**A table of formation energy, density and mean nearest-neighbour distance for crystals of space group P3m1**

The table below collects the formation energy, density and mean nearest-neighbour distance for 15 crystals of space group P3m1, computed with LDA in CP2K. Mean atomic mass is different: there is no calculation behind it, just the chemical formula.

| crystal | formation energy (eV/atom) | mean atomic mass (u) | density (g/cm³) | mean nearest-neighbour distance (Å) |
|---|---|---|---|---|
| Hg6Te2Se3S | -0.1661 | 144 | 8.12 | 2.6365 |
| GaGe2BiTe5 | -0.1235 | 118 | 7.12 | 2.8983 |
| In8Te3Se3S2 | -0.4322 | 100 | 5.59 | 2.6676 |
| In3SbP2 | -0.1334 | 88 | 5.28 | 2.5699 |
| MgZnTe2 | -0.6035 | 86 | 4.77 | 2.6682 |
| Zn3HgSeS3 | -0.6844 | 71 | 5.69 | 2.3422 |
| Ge11C | 0.2470 | 68 | 5.59 | 2.2991 |
| Co2IN | 0.1846 | 65 | 7.54 | 1.9762 |
| Si5Ge11 | 0.0301 | 59 | 4.64 | 2.3835 |
| Si2Sn | 0.1611 | 58 | 4.12 | 2.4375 |
| In2BP3 | 0.0954 | 56 | 4.56 | 2.2442 |
| KNa5Sb2 | -0.4470 | 50 | 2.79 | 3.1149 |
| SiSnC2 | 0.4480 | 43 | 5.62 | 1.9515 |
| PN2Cl | 0.3419 | 24 | 3.64 | 1.9782 |
| TiSi2C3 | -0.1228 | 23 | 3.57 | 1.8930 |

As a rough rule in this table, a larger mean nearest-neighbour distance goes along with a lower formation energy, with some exceptions. Take GaGe2BiTe5 and Zn3HgSeS3, though. The mean nearest-neighbour distance of GaGe2BiTe5 is larger, 2.8983 Å to 2.3422 Å, but its formation energy, at -0.1235 eV/atom, is higher than the -0.6844 eV/atom of Zn3HgSeS3. Look also at Ge11C and TiSi2C3. With 2.2991 Å against 1.8930 Å, Ge11C has the larger mean nearest-neighbour distance, but its formation energy of 0.2470 eV/atom is higher than the -0.1228 eV/atom of TiSi2C3, so this pair breaks the tendency as well. Here the calculations say nothing about whether each crystal can be made. Some of them exist only on paper.